Calculated basal-plane phonon-limited resistivity at 300 K and volume per atom of crystals that contain niobium

For this report, the basal-plane phonon-limited resistivity at 300 K and volume per atom of 9 crystals that contain niobium were calculated with PBEsol using the unnamed plane-wave code, and the results are collected in the following table.

```
crystal,structure,basal-plane phonon-limited resistivity at 300 K (μΩ cm),volume per atom (Å³)
Nb3MoN4,P-6m2,26,10.285
NbVBC,R3m,37,10.330
TaNb5N6,P-6m2,17,10.437
Zr2TaNbN4,P-6m2,32,11.039
ZrNbMoC2,R3m,24,12.954
Nb2CS,P6_3/mmc,22,13.369
HfNbN,P4/nmm,21,13.790
NbAlRh2,P4/mmm,13,14.248
TiTaNbAl5,P4/mmm,14,15.951
```

- The volume per atom and the basal-plane phonon-limited resistivity at 300 K appear to be inversely linked, since a larger volume per atom generally comes with a lower basal-plane phonon-limited resistivity at 300 K in this set.
- When ZrNbMoC2 and TaNb5N6 are compared, the tendency is reversed: ZrNbMoC2 has the larger volume per atom, 12.954 Å³ against 10.437 Å³, yet its basal-plane phonon-limited resistivity at 300 K is higher, 24 μΩ cm against 17 μΩ cm.
- The basal-plane phonon-limited resistivity at 300 K ranges from 13 μΩ cm for NbAlRh2, which has the lowest basal-plane phonon-limited resistivity at 300 K, up to 37 μΩ cm for NbVBC, which has the highest basal-plane phonon-limited resistivity at 300 K.
- NbVBC and TaNb5N6 have nearly the same volume per atom (10.330 Å³ and 10.437 Å³), but their basal-plane phonon-limited resistivity at 300 K differs clearly, being 37 μΩ cm for NbVBC and 17 μΩ cm for TaNb5N6.